**Work function and mean nearest-neighbour distance for a set of films that contain copper**

We calculated the work function and mean nearest-neighbour distance of 12 films that contain copper with PBEsol. The runs were done in the unnamed plane-wave code. The table shows the results.

```
crystal,crystal structure,film,work function (eV),mean nearest-neighbour distance (Å)
Cu3Ru(001),–,"14 Å, Ru at the surface",5.36,2.52
CuAu3(311),Cu3Au type,3.6 Å,4.97,2.64
NiCu2Pt(010),Cm,6.6 Å,4.76,2.46
Cu2GeTe2Se(010),–,"13 Å, Se at the surface",4.69,2.44
CoCu2(110),I4/mmm,8.7 Å,4.67,2.42
CuAg2Sn(010),P2_1/m,4.6 Å,4.48,2.70
NiCu2Ag(010),P2_1/m,7.9 Å,4.46,2.44
TaAlCu2(110),P4/mmm,6.1 Å,4.45,2.53
Al2InNi3Cu3(110),–,"12 Å, In at the surface",4.42,2.43
AlCu(100),C2/m,3.8 Å,4.38,2.52
Al3Cu(010),C2/m,7.0 Å,4.24,2.61
ThCu2(10-11),–,"10 Å, Cu at the surface",3.25,2.61
```

The work function is largest for Cu3Ru(001) (5.36 eV) and smallest for ThCu2(10-11) (3.25 eV). In this table, the mean nearest-neighbour distance does not follow the work function in any clear way.